### Table of Fermi velocity, density of states near the Fermi level and mean nearest-neighbour distance for crystals that contain zinc

Here are 11 crystals that contain zinc with their Fermi velocity, density of states near the Fermi level and mean nearest-neighbour distance. Every value comes from an r2SCAN+SOC calculation run in the unnamed plane-wave code.

```
crystal                mean Fermi velocity (×10⁵ m/s)  DOS within 0.2 eV of the Fermi level (states/eV per atom)  mean nearest-neighbour distance (Å)
MgZnSn (half-Heusler)                             8.7                                                       0.19                               2.7602
BaZn (CsCl type)                                  6.3                                                       0.74                               3.5327
LaZn (CsCl type)                                  4.1                                                       1.00                               3.2518
ZnGaCuIr (I-4m2)                                  7.1                                                       0.31                               2.6400
Zn2InN (R-3m)                                     5.9                                                       0.23                               2.3343
TiZnPt2 (Heusler)                                 4.6                                                       0.63                               2.6863
ZnCu (CsCl type)                                 14.0                                                       0.23                               2.5288
LiZnAuSn (F-43m)                                 10.5                                                       0.22                               2.8241
ScZn2Ru (Heusler)                                 3.7                                                       0.97                               2.6976
BaZn2Ni (R3m)                                     4.6                                                       0.63                               2.6385
TiZnAg2 (Heusler)                                 4.4                                                       0.47                               2.7529
```

Crystals with a higher Fermi velocity tend to have a lower density of states near the Fermi level, though not in every case. Not every crystal fits. BaZn has a Fermi velocity of 6.3 ×10⁵ m/s and TiZnAg2 one of 4.4 ×10⁵ m/s, so the Fermi velocity of BaZn is higher. Yet the density of states near the Fermi level of BaZn is higher: 0.74 states/eV per atom against 0.47 states/eV per atom. Of all the crystals here, ZnCu has the highest Fermi velocity (14.0 ×10⁵ m/s) and ScZn2Ru the lowest (3.7 ×10⁵ m/s).